# Computed transverse speed of sound, Young's modulus, density and lattice parameter a of crystals with the Heusler structure

This table gives the transverse speed of sound, Young's modulus, density and lattice parameter a of 11 crystals with the Heusler structure. The values come from MACE-MPA-0 calculations run in MACE.

```
crystal	transverse speed of sound (km/s)	Young's modulus (GPa)	density (g/cm³)	a (Å)
AlFeCo2	3.74	260	7.1	5.720
Fe2CoRh	3.10	227	8.9	5.885
Li2LaAl	3.03	80	3.5	6.955
HfRu2Sn	2.91	276	12.6	6.407
Li2LaIn	2.71	89	5.0	7.078
Zn2RhRu	2.67	185	10.0	6.057
TiFe2C	2.62	150	7.6	5.323
Li2LaGa	2.45	70	4.6	6.871
Lu2MgAl	2.22	87	7.1	7.226
VRuGe2	1.48	55	8.7	6.101
InNi2Sn	1.30	45	9.2	6.329
```

- The transverse speed of sound and the Young's modulus tend to rise together. Where the transverse speed of sound is higher, the Young's modulus is mostly higher too.
- Li2LaAl and Zn2RhRu go against this tendency. Li2LaAl has the higher transverse speed of sound of the two (3.03 km/s against 2.67 km/s). Yet its Young's modulus is lower (80 GPa against 185 GPa).
- Fe2CoRh is a further exception. Its transverse speed of sound is higher than that of HfRu2Sn, at 3.10 km/s against 2.91 km/s. Its Young's modulus is nevertheless lower, at 227 GPa against 276 GPa.
- The transverse speed of sound is almost equal for Li2LaIn (2.71 km/s) and Zn2RhRu (2.67 km/s). The Young's modulus is 89 GPa for Li2LaIn and 185 GPa for Zn2RhRu.